# Distance to the site's neighbours, change in volume per atom and maximum gap near the Fermi level for a set of gallium-doped crystals

Using the unnamed code with PBEsol, the distance to the site's neighbours, change in volume per atom and maximum gap near the Fermi level were calculated for 10 gallium-doped crystals, and the table below gives the values.

```
crystal    crystal structure                      defect  mean distance to neighbours (Å)  change in volume (%)  max. gap near the Fermi level (eV)
CaGe2O5                 Pbam  Ga-doped, cell of 32 atoms                           1.9214                   0.9                                 2.9
LuScSi2O7                 C2  Ga-doped, cell of 44 atoms                           1.8221                   1.4                                 4.7
AlN                 wurtzite  Ga-doped, cell of 72 atoms                           1.9424                   0.2                                 4.0
Pt2Bi2O7               Fd-3m  Ga-doped, cell of 44 atoms                           2.0191                  −0.7                                 0.7
CdSe             zinc blende  Ga-doped, cell of 32 atoms                           2.4752                  −0.1                                 0.4
Si                   diamond  Ga-doped, cell of 54 atoms                           2.3745                   0.2                                 0.4
Ta2NiO6             P4_2/mnm  Ga-doped, cell of 36 atoms                           2.0119                   0.1                                 0.7
MgZn3O4                   Pm  Ga-doped, cell of 32 atoms                           1.8843                   0.8                                 1.1
C                   P6_3/mmc  Ga-doped, cell of 72 atoms                           1.7984                   2.6                                 2.4
ZnGeAs2                I-42d  Ga-doped, cell of 40 atoms                           2.4376                  −0.2                                 0.2
```

A tendency can be seen for the change in volume per atom to be smaller in crystals whose distance to the site's neighbours is larger. Against this trend, Ga-doped CdSe has a larger distance to the site's neighbours than Ga-doped Pt2Bi2O7 (2.4752 Å and 2.0191 Å), but a change in volume per atom that is larger, −0.1 % as opposed to −0.7 %. With 2.6 %, Ga-doped C shows the largest change in volume per atom of the set, whereas Ga-doped Pt2Bi2O7, at −0.7 %, shows the smallest change in volume per atom.